HSE06 calculations performed in VASP 6.6.1 provide the maximum gap near the Fermi level and maximum atomic spin moment of the 11 oxygen vacancies collected here. Prior to these calculations, all structures were relaxed with r2SCAN.

\begin{tabular}{lrrrr}
\hline
crystal & crystal structure & defect & max. gap near the Fermi level (eV) & max. spin moment of an atom (μB) \\
\hline
Na14Mn2O9 & P-3 & O vacancy (site 2 of 3), cell of 24 atoms & 0.9 & 4.42 \\
Mn2O3 & Ia-3 & O vacancy, cell of 39 atoms & 0.5 & 4.26 \\
MgMnTeO6 & P312 & O vacancy, cell of 26 atoms & 1.6 & 3.29 \\
ZnCr2O4 & I4\_1/amd & O vacancy, cell of 27 atoms & 2.8 & 3.02 \\
TiVO3 & R3c & O vacancy, cell of 39 atoms & 1.1 & 2.44 \\
LiRuBi2O6 & P2\_1/c & O vacancy (4-fold site), cell of 39 atoms & 0.7 & 2.03 \\
TaVO5 & Pnma & O vacancy (site 1 of 4), cell of 27 atoms & 1.8 & 1.65 \\
HfWO5 & C2 & O vacancy (next to 2 W), cell of 27 atoms & 2.0 & 0.84 \\
Mg6NiO8 & Fm-3m & O vacancy (6-fold site), cell of 59 atoms & 1.7 & 0.65 \\
BaTiO3 & Amm2 & O vacancy (next to 2 Ti), cell of 29 atoms & 2.3 & 0.37 \\
Tl2O & – & O vacancy, sheet, cell of 35 atoms & 0.5 & 0.00 \\
\hline
\end{tabular}

The largest maximum atomic spin moment in the table belongs to the O vacancy in Na14Mn2O9 (4.42 μB), the smallest maximum atomic spin moment to the O vacancy in Tl2O (0.00 μB). Neither a rising nor a falling trend of the maximum gap near the Fermi level with the maximum atomic spin moment can be identified in these data. Among the entries, 3 crystals contain manganese. Their mean maximum atomic spin moment is 3.99 μB, against 1.38 μB for the rest of the table.